For 17 crystals that contain cobalt, the table gives density of states near the Fermi level, density, formation energy and mean nearest-neighbour distance as calculated with rev-vdW-DF2 in VASP 6.6.1.

\begin{tabular}{lrrrrr}
\hline
crystal & structure & DOS within 0.2 eV of the Fermi level (states/eV per atom) & density (g/cm³) & formation energy (eV/atom) & mean nearest-neighbour distance (Å) \\
\hline
CoH2O2 & P-3m1 & 0.92 & 4.0 & -0.86 & 1.20 \\
CoSbH3 & Cmcm & 0.16 & 5.7 & 0.19 & 1.48 \\
CoO2 & Fmmm & 0.86 & 4.0 & -0.50 & 1.79 \\
CoPS3 & C2/m & 0.43 & 3.6 & -0.36 & 2.16 \\
CoPS3 & P4mm & 0.68 & 3.5 & -0.03 & 2.19 \\
Co2SeS & P4mm & 1.09 & 5.8 & -0.39 & 2.20 \\
CoSBr & Pmmn & 0.27 & 4.9 & -0.62 & 2.29 \\
Co2Si & P6\_3/mmc & 0.90 & 7.7 & -0.39 & 2.30 \\
Co2PdSi6 & P-3m1 & 0.26 & 5.3 & -0.38 & 2.31 \\
FeCoTeSe & Pmm2 & 0.55 & 6.8 & -0.18 & 2.33 \\
Nb3Co3Si2GeSn & Pm & 0.89 & 7.5 & -0.29 & 2.39 \\
CoAuAs4 & C2/m & 0.52 & 8.4 & 0.14 & 2.55 \\
CoTe2 & Pnnm & 0.88 & 8.0 & -0.20 & 2.57 \\
CoTe2 & P6\_3/mmc & 0.72 & 7.5 & -0.07 & 2.57 \\
CoI2 & CdI2 type & 0.84 & 6.5 & -0.33 & 2.65 \\
CoSb2Te4 & R-3m & 0.59 & 7.0 & -0.02 & 2.84 \\
CoAuBi4 & C2/m & 0.61 & 12.1 & 0.15 & 2.90 \\
\hline
\end{tabular}

Crystals with a larger mean nearest-neighbour distance mostly have a higher density as well. Compare CoI2 with Co2Si: mean nearest-neighbour distance 2.65 Å against 2.30 Å, density 6.5 g/cm³ against 7.7 g/cm³. The mean nearest-neighbour distance of CoI2 is larger, and still its density is lower.